This table holds ionisation energy, electron affinity and band gap of 13 films with (001) faces, all worked out by calculation in CP2K 2026.2 with LDA. The structures had been relaxed beforehand with PBEsol.

| crystal | crystal structure | film | ionisation energy (eV) | electron affinity (eV) | band gap (eV) |
|---|---|---|---|---|---|
| PbSO3(001) | Pnma | 13.5 Å | 6.3 | 2.99 | 3.27 |
| Sc2SnO5(001) | Cmcm | 10.4 Å | 5.7 | 2.47 | 3.21 |
| Rb2CaH4(001) | I4/mmm | 21.9 Å | 4.3 | 1.52 | 2.76 |
| SiGeN2O(001) | P2_1 | 9.6 Å | 6.8 | 4.09 | 2.73 |
| NaScSi2O6(001) | C2/c | 5.1 Å | 6.2 | 3.60 | 2.58 |
| Na3AsS4(001) | I-43m | 7.0 Å | 6.2 | 4.19 | 2.00 |
| ZrSO(001) | P2_13 | 11.4 Å | 5.1 | 3.23 | 1.82 |
| PbGeO3(001) | C2/m | 6.7 Å | 6.1 | 4.32 | 1.76 |
| Ge(001) | P4_32_12 | 7.0 Å, H-capped | 4.8 | 3.32 | 1.53 |
| K2MnF4(001) | I4/mmm | 19.7 Å | 2.4 | 1.34 | 1.03 |
| Sc2AlN3(001) | Immm | 18.3 Å | 3.7 | 3.13 | 0.54 |
| YCrO3(001) | Pnma | 10.4 Å | 4.2 | 3.86 | 0.35 |
| Sc2GaN3(001) | I4/mmm | 19.7 Å | 3.9 | 3.71 | 0.17 |

SiGeN2O(001) has the highest ionisation energy in the table, at 6.8 eV, and K2MnF4(001) the lowest, at 2.4 eV. Crystals with a larger band gap mostly have a higher ionisation energy as well.

Not every pair follows the tendency. Rb2CaH4(001) has a larger band gap than PbGeO3(001) (2.76 eV and 1.76 eV), but its ionisation energy is lower (4.3 eV and 6.1 eV). A further exception is Sc2SnO5(001) against NaScSi2O6(001). Its band gap is larger, 3.21 eV to 2.58 eV, but its ionisation energy, 5.7 eV, is lower than the 6.2 eV of NaScSi2O6(001). The 7 crystals that contain oxygen have a mean ionisation energy of 5.8 eV. The others average 4.2 eV. Rb2CaH4(001) (2.76 eV) and SiGeN2O(001) (2.73 eV) are close in band gap, yet their ionisation energy values, 4.3 eV and 6.8 eV, differ clearly.